### Density of states near the Fermi level, mean nearest-neighbour distance and formation energy across crystals of space group Amm2 that contain nitrogen

We ran PBEsol calculations in VASP on 12 crystals of space group Amm2 that contain nitrogen, and what you see in the table are the resulting density of states near the Fermi level, mean nearest-neighbour distance and formation energy. You get the mean atomic mass straight from the formula, so it isn't a calculated result.

```
crystal,DOS within 0.2 eV of the Fermi level (states/eV per atom),mean atomic mass (u),mean nearest-neighbour distance (Å),formation energy (eV/atom)
TaNb4N5,0.1,62.3,2.212,-1.3752
Ta3V2N5,0.1,71.5,2.141,-1.3194
GaB2SbN4,0.1,33.6,1.696,-0.0545
Nb3CN2,0.3,53.1,2.083,-1.0011
TaW2CN2,0.3,98.1,2.181,-0.5596
Ta2WN3,0.3,98.0,2.202,-1.0083
Hf2Ta3N5,0.5,97.0,2.221,-1.4239
Zr2TiNbN2,0.5,58.5,2.138,-1.3234
ZrTi3N2,0.5,43.8,2.095,-1.4284
ZrHf3CN,0.5,108.8,2.234,-1.0489
Zr2HfVN2,0.5,73.3,2.124,-1.2611
Zr2HfSiN2,0.5,69.5,2.237,-1.0863
```

If you sort by mean atomic mass, you'll see that the mean nearest-neighbour distance mostly goes up along with it, so a higher mean atomic mass tends to come with a larger mean nearest-neighbour distance. Not every crystal fits, though. TaW2CN2 has a mean atomic mass of 98.1 u against 69.5 u for Zr2HfSiN2, but its mean nearest-neighbour distance, at 2.181 Å, is smaller than the 2.237 Å of Zr2HfSiN2. Likewise for Zr2HfVN2 and TaNb4N5: Zr2HfVN2 comes with the higher mean atomic mass (73.3 u versus 62.3 u), and still the mean nearest-neighbour distance of Zr2HfVN2 is smaller than that of TaNb4N5, 2.124 Å as opposed to 2.212 Å. The mean nearest-neighbour distance spans from 1.696 Å for GaB2SbN4 up to 2.237 Å for Zr2HfSiN2.